Overview of elastic constant C11 and transverse speed of sound in crystals that contain tin

The elastic constant C11 and transverse speed of sound shown here for 17 crystals that contain tin come from MACE-MPA-0 calculations run in MACE 0.3.16.

```
crystal	structure	C11 (GPa)	transverse speed of sound (km/s)
Ca2TiSnO6	P4/mmm	291	4.514
Mg3CdSiSnO8	R3m	239	3.632
Mg4SiSn3N8	P3m1	217	3.565
HfGe2SnO8	I-4	389	3.110
Cu4SiGeSn2O12	R3	284	2.985
Si2Sn	I-4m2	112	2.767
Hf4Hg3SnO12	Im-3	293	2.416
Li2CdSi2Sn	R3m	78	2.368
La3Sn	Cu3Au type	57	1.840
PdSnSe	P2_13	106	1.817
Sn2Pb3Se4S	R3m	72	1.717
SnPb4Se5	I4/mmm	71	1.686
Ge7Sn2Pb3	P3m1	66	1.447
SnSb7	R3m	65	1.268
MnSnSbN	P3m1	65	1.156
SiSn2Pb7	R3m	41	0.987
Ge3Sn2Pb3	P3m1	42	0.880
```

The highest transverse speed of sound in the table belongs to Ca2TiSnO6 (4.514 km/s), the lowest to Ge3Sn2Pb3 (0.880 km/s). The table shows a tendency for a higher elastic constant C11 to go along with a higher transverse speed of sound. Against the tendency, Hf4Hg3SnO12 has a higher elastic constant C11 than Mg4SiSn3N8 (293 GPa against 217 GPa) and still a transverse speed of sound that is lower, 2.416 km/s against 3.565 km/s. Another such case involves SnPb4Se5 and La3Sn. Although the elastic constant C11 of SnPb4Se5 (71 GPa) is higher than that of La3Sn (57 GPa), the transverse speed of sound of SnPb4Se5 is lower, at 1.686 km/s compared with 1.840 km/s.